PBE calculations performed in GPAW provide the gap between filled and empty levels and defect formation energy of the 8 selenium vacancies in crystals that contain selenium collected here.

```
crystal,crystal structure,defect,gap between filled and empty levels (eV),defect formation energy (eV)
RbLuSe2,R-3m,"Se vacancy, cell of 27 atoms",0.30,4.495
Zn4TeSe3,P-43m,"Se vacancy, cell of 31 atoms",1.46,3.151
Cd2SeS,P-4m2,"Se vacancy, cell of 31 atoms",1.07,2.738
ZrTiTe2Se2,–,"Se vacancy (next to 1 Ti and 2 Zr), sheet, cell of 35 atoms",0.00,2.707
BiSbTe2Se,–,"Se vacancy (next to 2 Bi and 4 Sb), sheet, cell of 19 atoms",0.25,1.820
GaSe,–,"Se vacancy, sheet, cell of 63 atoms",1.07,1.467
B2SeC,R3m,"Se vacancy, cell of 27 atoms",1.48,0.412
GeSe2,–,"Se vacancy, sheet, cell of 35 atoms",0.00,-0.430
```

Within this set, the gap between filled and empty levels gives no useful indication of the defect formation energy. A similar gap between filled and empty levels does not imply a similar defect formation energy: the Se vacancy in Zn4TeSe3 and the Se vacancy in B2SeC agree closely in gap between filled and empty levels (1.46 eV and 1.48 eV), yet their defect formation energies are 3.151 eV and 0.412 eV. Defect energies are for neutral defects, with atoms exchanged with the pure elements.